**Band gap and ionisation energy of films with (110) faces**

For 6 films with (110) faces I calculated the band gap and ionisation energy with LDA, using SIESTA. The results are in the table below. Structure relaxation was done earlier with r2SCAN, and I kept those structures here.

| crystal | crystal structure | film | band gap (eV) | ionisation energy (eV) |
|---|---|---|---|---|
| NbN(110) | I4_1md | 17.5 Å | 0.248 | 2.92 |
| Cs2TlMoF6(110) | Fm-3m | 10.1 Å | 0.487 | 3.02 |
| Sr2SeS(110) | P4/mmm | 9.3 Å | 2.509 | 4.32 |
| AlN(110) | rock salt | 10.0 Å | 1.198 | 4.77 |
| GaN(110) | zinc blende | 8.0 Å | 1.563 | 5.92 |
| Ge2N2O(110) | Cmc2_1 | 9.8 Å | 2.018 | 6.69 |

The largest band gap in the table belongs to Sr2SeS(110) (2.509 eV), the smallest to NbN(110) (0.248 eV). Where the band gap is larger, the ionisation energy is usually higher too. One case against the trend: for Sr2SeS(110) the band gap is 2.509 eV and the ionisation energy is 4.32 eV, for GaN(110) the band gap is 1.563 eV and the ionisation energy is 5.92 eV. The larger band gap here comes with the lower ionisation energy.